## Band gaps for a set of crystals of 5 elements

For 8 crystals of 5 elements, the table gives band gaps. The values come from mBJ calculations that I run in VASP 6.6.1. The structures come from an earlier relaxation with LDA, not with the method used here. The mean atomic mass is not a calculated result. It follows from the formula alone.

| crystal | mean atomic mass (u) | band gap (eV) |
|---|---|---|
| K2Li8TaNbO10 (P1) | 25.8 | 5.1 |
| Ca2MgCdSi4O12 (C2) | 26.1 | 6.5 |
| Zn2AlGa2InO8 (Pm) | 38.6 | 3.2 |
| NaLiTaNbO6 (R3) | 40.0 | 4.2 |
| LiTaNbAgO6 (R3) | 48.5 | 2.1 |
| Ba2ScGaO4F2 (I4/mmm) | 49.1 | 5.0 |
| SrHfTiPbO6 (I-4) | 61.7 | 3.2 |
| Sn2Pb2Te2SeS (P4/mmm) | 127.3 | 0.0 |

The band gap is largest for Ca2MgCdSi4O12, at 6.5 eV, and smallest for Sn2Pb2Te2SeS, at 0.0 eV. On the whole, the mean atomic mass falls as the band gap rises: where the band gap is larger, the mean atomic mass tends to be lower. Ba2ScGaO4F2 and Zn2AlGa2InO8 go against this: Ba2ScGaO4F2 has the larger band gap (5.0 eV against 3.2 eV), yet its mean atomic mass is higher, 49.1 u against 38.6 u.